# Calculated formation energy, density, volume per atom and minimum direct gap for crystals that contain tin

Below are the formation energy, density, volume per atom and minimum direct gap of 20 crystals that contain tin. Each value comes from an LDA calculation carried out in GPAW.

<table>
<tr><th>crystal</th><th>formation energy (eV/atom)</th><th>density (g/cm³)</th><th>volume per atom (Å³)</th><th>minimum direct gap (eV)</th></tr>
<tr><td>SnO2 (I4_1/amd)</td><td>−1.953</td><td>6.3</td><td>13.25</td><td>2.27</td></tr>
<tr><td>TiSnPb2O6 (Pmm2)</td><td>−2.158</td><td>8.9</td><td>12.67</td><td>2.37</td></tr>
<tr><td>ZrSnPb2O6 (Fm-3m)</td><td>−2.250</td><td>9.0</td><td>13.36</td><td>2.46</td></tr>
<tr><td>Zr2SnPbO6 (Pmm2)</td><td>−2.789</td><td>7.3</td><td>13.78</td><td>1.65</td></tr>
<tr><td>Ba2TiSnO6 (Fm-3m)</td><td>−3.039</td><td>6.9</td><td>12.92</td><td>3.20</td></tr>
<tr><td>Ge2SnTe2Se (P3m1)</td><td>−0.201</td><td>6.5</td><td>25.46</td><td>0.31</td></tr>
<tr><td>SnF2 (fluorite)</td><td>−2.349</td><td>5.6</td><td>15.51</td><td>3.25</td></tr>
<tr><td>GeSnTe2 (Cm)</td><td>−0.177</td><td>6.7</td><td>27.61</td><td>0.20</td></tr>
<tr><td>Mg2ZrSnO6 (Fm-3m)</td><td>−2.358</td><td>4.7</td><td>12.62</td><td>0.99</td></tr>
<tr><td>Rb2SnCl6 (Fm-3m)</td><td>−1.714</td><td>3.6</td><td>25.73</td><td>2.15</td></tr>
<tr><td>ScTaSn2O6 (Fm-3m)</td><td>−2.563</td><td>7.3</td><td>12.76</td><td>1.79</td></tr>
<tr><td>NaSnN (P6_3mc)</td><td>−0.289</td><td>5.2</td><td>16.58</td><td>1.57</td></tr>
<tr><td>ZnSnN2 (R-3m)</td><td>−0.001</td><td>8.2</td><td>10.75</td><td>0.78</td></tr>
<tr><td>Si7SnC8 (F-43m)</td><td>−0.068</td><td>4.0</td><td>10.80</td><td>1.40</td></tr>
<tr><td>RbKSn2O3 (R-3m)</td><td>−1.672</td><td>4.7</td><td>20.63</td><td>0.81</td></tr>
<tr><td>ZrSnPb2O6 (P4/mmm)</td><td>−2.230</td><td>8.9</td><td>13.38</td><td>2.37</td></tr>
<tr><td>SnSiO4 (F-43m)</td><td>−2.209</td><td>2.7</td><td>21.91</td><td>3.17</td></tr>
<tr><td>SrSnO3 (cubic perovskite)</td><td>−2.572</td><td>6.5</td><td>12.90</td><td>2.67</td></tr>
<tr><td>PtSnO4 (P2/m)</td><td>−1.436</td><td>9.5</td><td>11.03</td><td>0.77</td></tr>
<tr><td>SnS2 (CdI2 type)</td><td>−0.526</td><td>4.7</td><td>21.58</td><td>1.60</td></tr>
</table>

The minimum direct gap ranges from 0.20 eV for GeSnTe2 up to 3.25 eV for SnF2. The minimum direct gap and the formation energy largely run against each other: a larger minimum direct gap usually comes with a lower formation energy. Not every pair fits, however. Compared with Zr2SnPbO6, SnSiO4 has the larger minimum direct gap, 3.17 eV against 1.65 eV, and still its formation energy of −2.209 eV/atom is higher than the −2.789 eV/atom of Zr2SnPbO6.